The table below lists the work function and surface energy of 15 films with (001) faces that contain oxygen, all calculated with PBEsol in GPAW.

| crystal | crystal structure | film | work function (eV) | surface energy (J/m²) |
|---|---|---|---|---|
| Na4IrO4(001) | I4/m | 9.4 Å | 3.255 | 0.50 |
| NbO2(001) | C2/m | 12.6 Å | 2.818 | 0.94 |
| Ba2IrO4(001) | I4/mmm | 19.8 Å | 2.017 | 0.45 |
| Ti3O5(001) | Cmcm | 14.9 Å | 3.198 | 1.12 |
| CsO2(001) | I4/mmm | 7.1 Å | 3.986 | 0.11 |
| IrWO4(001) | P2_1/c | 7.8 Å | 4.874 | 1.38 |
| TaFeO4(001) | P2_1/c | 7.6 Å | 5.513 | 1.23 |
| RuO2(001) | Pa-3 | 7.2 Å | 5.063 | 1.77 |
| CoO(001) | rock salt | 10.4 Å | 4.305 | 0.63 |
| CrO2(001) | P4_2/mnm | 7.2 Å | 5.926 | 1.80 |
| MnO(001) | rock salt | 6.5 Å | 3.195 | 0.58 |
| TiWO4(001) | P2_1/c | 7.4 Å | 4.232 | 1.37 |
| MgFe2O3(001) | I4/mmm | 12.9 Å | 3.333 | 1.00 |
| WO2(001) | P4_2/mnm | 5.3 Å | 3.875 | 1.53 |
| VCr2O6(001) | P4_2/mnm | 17.1 Å | 4.522 | 1.54 |

The largest work function in the table belongs to CrO2(001) (5.926 eV), and the smallest to Ba2IrO4(001) (2.017 eV). A higher surface energy usually goes with a larger work function in this table. NbO2(001) and CsO2(001) run counter to this tendency. NbO2(001) has the higher surface energy of the two, 0.94 J/m² against 0.11 J/m², but a smaller work function, 2.818 eV against 3.986 eV.